Calculations with LDA in VASP 6.6.1 give the electron affinity, band gap and ionisation energy of the 9 single layers listed below.

| crystal | electron affinity (eV) | band gap (eV) | ionisation energy (eV) |
|---|---|---|---|
| SnO2 | 5.85 | 2.82 | 8.667 |
| HgCl2 | 5.27 | 2.41 | 7.683 |
| Cd2Br3Cl | 4.00 | 3.31 | 7.314 |
| ZnCd3Br8 | 3.86 | 3.32 | 7.185 |
| ZrSn2S6 | 5.86 | 0.84 | 6.695 |
| Cd2I2BrCl | 4.06 | 2.33 | 6.388 |
| CrSBr | 5.30 | 0.34 | 5.643 |
| MnSnP2S6 | 4.72 | 0.65 | 5.367 |
| ZrHfAs2I2 | 4.00 | 0.81 | 4.810 |

ZnCd3Br8 has the largest band gap in the table, 3.32 eV, and CrSBr has the smallest, at 0.34 eV. The band gap and the ionisation energy tend to rise together: a larger band gap usually comes with a higher ionisation energy. The tendency does not hold for ZnCd3Br8 and SnO2. The band gap of ZnCd3Br8 is larger (3.32 eV against 2.82 eV), but its ionisation energy is lower (7.185 eV against 8.667 eV). A mean band gap of 0.61 eV holds for the 3 crystals that contain sulfur, against 2.50 eV for the rest.